## Calculated elastic constant C11 and volume per atom for crystals of space group P-42m

Below are 6 crystals of space group P-42m, each with its elastic constant C11 and volume per atom as calculated with SevenNet-l3i5+D3(BJ) in SevenNet.

| crystal | C11 (GPa) | volume per atom (Å³) |
|---|---|---|
| ScAlB2N4 | 301.1 | 8.815 |
| GaInB2N4 | 296.5 | 9.200 |
| Al2GaInN4 | 238.1 | 11.841 |
| Sc2GaInN4 | 183.4 | 13.850 |
| Y2ScAlN4 | 173.7 | 15.020 |
| Y2GaInN4 | 164.6 | 15.726 |

The volume per atom ranges from 8.815 Å³ for ScAlB2N4 up to 15.726 Å³ for Y2GaInN4. Without exception, the crystal that ranks higher by volume per atom ranks lower by elastic constant C11, so one order is the reverse of the other.